Ionisation energy, electron affinity and minimum direct gap, films with (11-20) faces

The table below holds ionisation energy, electron affinity and minimum direct gap for 9 films with (11-20) faces. All values were calculated with TPSS using VASP. Structures relaxed beforehand with PBE.

```
crystal          crystal structure             film  ionisation energy (eV)  electron affinity (eV)  minimum direct gap (eV)
ZnTe(11-20)               wurtzite            8.7 Å                    5.43                   3.243                     2.19
SnC(11-20)                wurtzite  5.4 Å, H-capped                    5.04                   2.021                     3.03
AlInCdO4(11-20)                R3m            8.4 Å                    5.79                   4.522                     1.30
Mg2PCl(11-20)                 P3m1           11.9 Å                    5.01                   3.246                     1.77
AlSb(11-20)               wurtzite            8.8 Å                    5.10                   3.745                     1.39
GaInSb2(11-20)                P3m1            9.1 Å                    4.76                   3.788                     1.07
SiGe(11-20)                   P3m1  7.9 Å, H-capped                    4.67                   3.391                     1.27
Pb2TeSe(11-20)                R-3m            9.0 Å                    4.81                   3.670                     1.16
Zn2TeSe(11-20)                P3m1            8.4 Å                    5.59                   3.559                     2.03
```

In most rows a larger minimum direct gap goes with a smaller electron affinity. AlInCdO4(11-20) and Pb2TeSe(11-20) go against the trend. Minimum direct gap: 1.30 eV and 1.16 eV. Electron affinity: 4.522 eV and 3.670 eV, so the electron affinity of AlInCdO4(11-20) is larger. The largest minimum direct gap belongs to SnC(11-20) (3.03 eV) and the smallest to GaInSb2(11-20) (1.07 eV).